For 11 crystals that contain manganese, maximum atomic spin moment and mean nearest-neighbour distance were computed at the PBE level with GPAW, as listed below.

```
crystal	structure	max. spin moment of an atom (μB)	mean nearest-neighbour distance (Å)
Mn2FeSnC	P4/mmm	1.33	2.104
Mn3Ge	Cu3Au type	1.73	2.583
Mn3GaFe3Bi	P-6m2	2.03	2.539
LaMn2Ge2	I4/mmm	2.14	2.597
MnFe2NiB2	Fmm2	2.19	2.154
Ba2MnSnO6	P-3m1	2.74	2.140
MnFe2Ni3	P2/m	3.14	2.496
MnCoNiPb	F-43m	3.46	2.667
MnNi5Pt6	P4/mmm	3.56	2.651
MnCrSe2	P-3m1	3.77	2.629
V2MnCdO7	C2	4.16	1.804
```

Of all entries, V2MnCdO7 reaches the largest maximum atomic spin moment (4.16 μB), while Mn2FeSnC has the smallest (1.33 μB). The maximum atomic spin moment and the mean nearest-neighbour distance do not follow each other in any clear way here. 4 entries contain iron. Their maximum atomic spin moment averages 2.17 μB, compared with 3.08 μB for the others.